**Calculated mean nearest-neighbour distance, density and minimum direct gap of crystals of three elements**

A table of 13 crystals of three elements is given below, with the mean nearest-neighbour distance, density and minimum direct gap of each. These quantities were computed with LDA, and CP2K was used for the calculations.

| crystal | structure | mean nearest-neighbour distance (Å) | density (g/cm³) | minimum direct gap (eV) |
|---|---|---|---|---|
| NaNO2 | Imm2 | 1.5436 | 2.3 | 2.50 |
| K3VO4 | I-42m | 2.0317 | 2.6 | 3.73 |
| KNa2Sb | Heusler | 3.2647 | 3.2 | 0.93 |
| MgCdCl4 | C2/m | 2.5292 | 3.5 | 3.73 |
| Si7SnC8 | Cm | 1.8768 | 4.0 | 1.82 |
| Si3GeC4 | P3m1 | 1.8777 | 4.1 | 3.38 |
| GaPO4 | Pnma | 1.5894 | 4.4 | 3.95 |
| Ge2SnS3 | P3m1 | 2.5995 | 4.9 | 0.27 |
| Sc4Te3Se3 | C2/m | 2.6822 | 5.2 | 0.24 |
| YGaN2 | P-4m2 | 2.0516 | 5.5 | 1.85 |
| CsAgO | I4/mmm | 2.3194 | 5.6 | 1.42 |
| MoSeS | P-6m2 | 2.4491 | 6.3 | 0.89 |
| Mo2Se3S | P-3m1 | 2.4704 | 6.7 | 1.49 |

As a rule, crystals with a larger minimum direct gap are seen to have a smaller mean nearest-neighbour distance, although there are exceptions. The trend does not hold everywhere. Compared with Si7SnC8, MgCdCl4 has a larger minimum direct gap (3.73 eV against 1.82 eV), but its mean nearest-neighbour distance is larger (2.5292 Å against 1.8768 Å). The mean nearest-neighbour distance ranges from 1.5436 Å for NaNO2 to 3.2647 Å for KNa2Sb.